The table below gives the mean nearest-neighbour distance and density of 8 crystals of three elements, as calculated with PET-OMAD-S in UPET 0.3.1. The mean atomic mass is not a result of the calculations but follows directly from the formula.

| crystal | structure | mean nearest-neighbour distance (Å) | density (g/cm³) | mean atomic mass (u) |
|---|---|---|---|---|
| NaLiTe2 | P6_3/mmc | 2.993 | 4.3 | 71.3 |
| Ca2GeSn | Amm2 | 2.931 | 4.2 | 67.9 |
| ZrHfSi2 | Pmmm | 2.717 | 7.8 | 81.5 |
| LiGaSe2 | R3m | 2.374 | 4.3 | 58.7 |
| NiIrSi2 | Pmm2 | 2.370 | 10.2 | 76.8 |
| RbTaO3 | cubic perovskite | 2.178 | 8.0 | 62.9 |
| NbVB | P3m1 | 2.151 | 6.7 | 51.6 |
| Ta3CN2 | Pmm2 | 2.091 | 14.1 | 97.1 |

The mean nearest-neighbour distance is largest for NaLiTe2 (2.993 Å) and smallest for Ta3CN2 (2.091 Å). A tendency can be seen for the mean nearest-neighbour distance to be smaller where the density is higher. This does not hold for NiIrSi2 and NbVB. The density of NiIrSi2 is higher (10.2 g/cm³ against 6.7 g/cm³), but its mean nearest-neighbour distance is larger, at 2.370 Å against 2.151 Å.